HSE06 calculations in VASP give the minimum direct gaps of the 10 crystals that contain boron listed here. Before these calculations, all structures had been relaxed with rev-vdW-DF2. Unlike the other columns, the mean atomic mass comes from the formula alone.

| crystal | structure | mean atomic mass (u) | minimum direct gap (eV) |
|---|---|---|---|
| AlB5P2N4 | P3m1 | 16.6 | 1.53 |
| AlB5N6 | Amm2 | 13.8 | 4.41 |
| BN | zinc blende | 12.4 | 10.55 |
| AlBN2 | P-62m | 16.5 | 3.89 |
| AlBN2 | Pmma | 16.5 | 4.04 |
| Al3B5As8 | Pmm2 | 45.9 | 1.45 |
| BN | Fmm2 | 12.4 | 5.92 |
| InB2N3 | P6_3/mcm | 29.7 | 3.52 |
| InBN2 | P3m1 | 38.4 | 0.87 |
| BAs | Fmm2 | 42.9 | 1.04 |

- The minimum direct gap ranges from 0.87 eV for InBN2 to 10.55 eV for BN (zinc blende).
- Mean atomic mass and minimum direct gap tend to move in opposite directions, a higher mean atomic mass mostly paired with a smaller minimum direct gap.
- Compare Al3B5As8 with InBN2: mean atomic mass 45.9 u against 38.4 u, minimum direct gap 1.45 eV against 0.87 eV. The mean atomic mass of Al3B5As8 is higher, and still its minimum direct gap is larger.